Outward shift of the neighbours, maximum shift of a host atom and density of states near the Fermi level of nitrogen vacancies in crystals that contain nitrogen

Each row gives outward shift of the neighbours, maximum shift of a host atom and density of states near the Fermi level for one of 12 nitrogen vacancies in crystals that contain nitrogen. The values come from PBE calculations in VASP.

```
crystal     crystal structure                                                                               defect  mean outward shift of neighbours (Å)  max. shift of a host atom (Å)  DOS within 0.4 eV of the Fermi level (states/eV per atom)
Ti2CN                    R-3m                                                          N vacancy, cell of 27 atoms                                   0.1                          0.087                                                       0.30
Ti3Al2MoN2               P3m1                                  N vacancy (next to 3 Mo and 3 Ti), cell of 31 atoms                                   0.0                          0.065                                                       0.54
TaWN2                    P3m1  N vacancy (next to 4 W), +0.8% biaxial strain in the (0001) plane, cell of 31 atoms                                  -0.1                          0.185                                                       0.42
Zr2HfN3                 P-3m1                                            N vacancy (site 2 of 4), cell of 35 atoms                                   0.0                          0.075                                                       0.30
ZrHfTiN3                 P3m1                                  N vacancy (next to 3 Ti and 3 Zr), cell of 23 atoms                                   0.1                          0.101                                                       0.38
MoN                  P6_3/mmc                                                          N vacancy, cell of 31 atoms                                   0.0                          0.062                                                       0.45
HfTi3CN3               P4/mmm                                           N vacancy (next to 6 Ti), cell of 31 atoms                                   0.2                          0.155                                                       0.35
Hf4C3N                   R-3m                                                          N vacancy, cell of 31 atoms                                   0.0                          0.046                                                       0.18
ZrTiN2                   Amm2                                            N vacancy (site 2 of 6), cell of 23 atoms                                   0.1                          0.127                                                       0.44
HfN                 rock salt                                                          N vacancy, cell of 31 atoms                                   0.0                          0.028                                                       0.33
Ga4PN3                   P3m1                                            N vacancy (site 2 of 3), cell of 31 atoms                                  -0.1                          0.224                                                       0.12
ZrNbN2                  P-3m1                                           N vacancy (next to 6 Zr), cell of 31 atoms                                   0.0                          0.030                                                       0.35
```

No clear link between the density of states near the Fermi level and the maximum shift of a host atom is seen here.